The table lists lattice parameter a and maximum zone-centre phonon frequency without LO shift for 8 crystals with the rock-salt structure, all calculated with PBE+rVV10L in VASP 6.6.1.

| crystal | a (Å) | max. phonon at Γ, no LO shift (cm⁻¹) |
|---|---|---|
| MgO | 4.233 | 383.4 |
| TiN | 4.239 | 517.4 |
| NbN | 4.409 | 390.6 |
| HfN | 4.525 | 495.4 |
| ZrN | 4.586 | 486.0 |
| InN | 4.692 | 264.9 |
| LaP | 6.026 | 160.7 |
| PbSe | 6.175 | 47.6 |

On the whole, the crystals with a larger lattice parameter a are those with a lower maximum zone-centre phonon frequency without LO shift, with some exceptions. Compare HfN with MgO: HfN has the larger lattice parameter a, 4.525 Å against 4.233 Å, and still its maximum zone-centre phonon frequency without LO shift (495.4 cm⁻¹) is higher than that of MgO (383.4 cm⁻¹). For the 5 crystals that contain nitrogen, the mean maximum zone-centre phonon frequency without LO shift comes to 430.9 cm⁻¹. The other crystals give a mean of 197.2 cm⁻¹.